### Maximum gap near the Fermi level and maximum shift of a host atom of point defects in crystals that contain sulfur

Calculated quantities: maximum gap near the Fermi level and maximum shift of a host atom. Set: 9 point defects in crystals that contain sulfur. Method: PBEsol. Program: VASP.

```json
[
  {"crystal": "CdZnS2", "crystal structure": "P-4m2", "defect": "Zn-on-S antisite, cell of 32 atoms", "max. gap near the Fermi level (eV)": 0.983, "max. shift of a host atom (Å)": 0.61},
  {"crystal": "Zn5CdS6", "crystal structure": "P3m1", "defect": "S vacancy (site 1 of 6), cell of 35 atoms", "max. gap near the Fermi level (eV)": 1.647, "max. shift of a host atom (Å)": 0.56},
  {"crystal": "AgSbS2", "crystal structure": "C2/c", "defect": "Sb vacancy, cell of 31 atoms", "max. gap near the Fermi level (eV)": 0.802, "max. shift of a host atom (Å)": 0.98},
  {"crystal": "Li3SbS3", "crystal structure": "R-3", "defect": "Sb interstitial, cell of 29 atoms", "max. gap near the Fermi level (eV)": 0.710, "max. shift of a host atom (Å)": 2.65},
  {"crystal": "NaHS", "crystal structure": "P2_1/m", "defect": "H vacancy, cell of 35 atoms", "max. gap near the Fermi level (eV)": 2.849, "max. shift of a host atom (Å)": 0.18},
  {"crystal": "Na3AgS2", "crystal structure": "Ibam", "defect": "Ag-on-Na antisite (site 1 of 2), cell of 24 atoms", "max. gap near the Fermi level (eV)": 1.816, "max. shift of a host atom (Å)": 0.17},
  {"crystal": "BaB2S4", "crystal structure": "Cc", "defect": "B-on-S antisite (site 1 of 4), cell of 28 atoms", "max. gap near the Fermi level (eV)": 1.046, "max. shift of a host atom (Å)": 0.89},
  {"crystal": "PdPtS4", "crystal structure": "–", "defect": "Pt vacancy, sheet, cell of 35 atoms", "max. gap near the Fermi level (eV)": 0.572, "max. shift of a host atom (Å)": 1.14},
  {"crystal": "Zn6TeSeS4", "crystal structure": "P3m1", "defect": "Se interstitial, cell of 37 atoms", "max. gap near the Fermi level (eV)": 0.797, "max. shift of a host atom (Å)": 1.51}
]
```

The largest value of maximum gap near the Fermi level is found for the H vacancy in NaHS, the smallest for the Pt vacancy in PdPtS4. The two values are 2.849 eV and 0.572 eV. In general, where the maximum shift of a host atom is larger, the maximum gap near the Fermi level is smaller. The tendency does not hold for the Sb interstitial in Li3SbS3 compared with the Pt vacancy in PdPtS4. Although the maximum shift of a host atom of the Sb interstitial in Li3SbS3 is larger (2.65 Å against 1.14 Å), its maximum gap near the Fermi level, 0.710 eV, is larger than the 0.572 eV of the Pt vacancy in PdPtS4.